Crystals that contain arsenic: calculated volume per atom and density

Here are the volume per atom and density I got for 11 crystals that contain arsenic. All values were calculated in the unnamed plane-wave code with PBEsol.

```
crystal,volume per atom (Å³),density (g/cm³)
Al2InBi2As (Cm),30.31,6.04
GaIn5As6 (P31m),27.20,5.56
CaInAs (R3m),26.64,4.77
Cd2GeSnAs4 (I-4),26.43,5.62
BePbAsP (R3m),21.90,6.11
Ga3AsP2 (P3m1),20.93,4.58
Ga3AsP2 (Cc),20.90,4.58
Li2Mg2BiAs (P2_1/m),19.89,4.82
CaMgZn4As4 (P2/m),19.55,5.31
RuAs4 (P-1),18.72,7.11
Ag2AsPN4 (I-4),11.73,6.68
```

For the 3 crystals that contain gallium, the density averaged 4.91 g/cm³, compared with 5.81 g/cm³ for the remaining ones. In this table the volume per atom and the density showed no clear relation. The density in g/cm³ equals 1.6605 times the mean atomic mass (in u) divided by the volume per atom (in Å³).